We run r2SCAN calculations in VASP on 9 films that contain iridium and collect their surface energy, work function and density of states near the Fermi level in the table below.

| crystal | crystal structure | film | surface energy (J/m²) | work function (eV) | DOS within 0.2 eV of the Fermi level (states/eV per atom) |
|---|---|---|---|---|---|
| Al6Cu3Ir(11-20) | P3m1 | 8.3 Å | 1.4 | 4.72 | 0.254 |
| ZnGaCuIr(100) | I-4m2 | 7.6 Å | 1.6 | 4.49 | 0.377 |
| LaIrP(110) | I4_1md | 5.8 Å | 1.1 | 3.12 | 0.411 |
| IrRuSi2(110) | P4/mmm | 14.8 Å | 0.6 | 4.86 | 0.425 |
| IrO2(101) | rutile | 12.9 Å | 2.0 | 5.35 | 0.512 |
| Ir3W(0001) | P6_3/mmc | 11.0 Å | 2.8 | 5.44 | 0.636 |
| IrRuO4(100) | P-42_1m | 6.7 Å | 2.1 | 5.92 | 0.810 |
| Ta2NbIr(110) | Heusler | 4.5 Å | 2.5 | 4.36 | 1.035 |
| IrRu(11-20) | R-3m | 5.4 Å | 3.1 | 4.85 | 1.123 |

Density of states near the Fermi level and surface energy tend to move together here: a higher density of states near the Fermi level usually comes with a higher surface energy. Take IrRuSi2(110) and Al6Cu3Ir(11-20). The density of states near the Fermi level of IrRuSi2(110) is higher, 0.425 states/eV per atom against 0.254 states/eV per atom, but its surface energy, 0.6 J/m², is lower than that of Al6Cu3Ir(11-20), 1.4 J/m². IrRu(11-20) has the highest surface energy in the table, 3.1 J/m², and IrRuSi2(110) has the lowest, 0.6 J/m².